For 11 crystals of four elements, the net spin moment per atom and density of states near the Fermi level were determined by calculation. The method was PBE+U and the code was GPAW. The geometries used here were obtained from earlier relaxations with PBE. The mean atomic mass is not a calculated quantity but follows directly from the chemical formula.

```
crystal	net moment per atom (μB)	DOS within 0.2 eV of the Fermi level (states/eV per atom)	mean atomic mass (u)
LiCuPt2O6 (R32)	0.000	0.799	56
ZnCuSn2O6 (R3)	0.100	0.426	46
Sc2MnFeO6 (Fm-3m)	0.742	0.380	30
TiCrPb2O6 (P4/mmm)	0.214	0.362	61
Y2MnFeO6 (Fm-3m)	0.808	0.355	38
La2MnFeO6 (Fm-3m)	0.838	0.327	48
La2TiMnO6 (P4/mmm)	0.417	0.305	48
LaFeBiO (P4/nmm)	0.856	0.256	105
Ca2TiCrO6 (P4/mmm)	0.216	0.167	28
La2AlNiO6 (P4/mmm)	0.100	0.157	46
Ba2TiVO6 (P4/mmm)	0.100	0.150	47
```

For the crystals listed, knowledge of the density of states near the Fermi level gives little indication of the net spin moment per atom. TiCrPb2O6 and Y2MnFeO6 have nearly the same density of states near the Fermi level (0.362 states/eV per atom and 0.355 states/eV per atom) but clearly different values of the net spin moment per atom (0.214 μB and 0.808 μB). Values of the density of states near the Fermi level range from 0.150 states/eV per atom for Ba2TiVO6 to 0.799 states/eV per atom for LiCuPt2O6. The density of states near the Fermi level declines consistently through Sc2MnFeO6 0.380 states/eV per atom, Y2MnFeO6 0.355 states/eV per atom, La2MnFeO6 0.327 states/eV per atom, a sequence in which only one element changes, down a single group.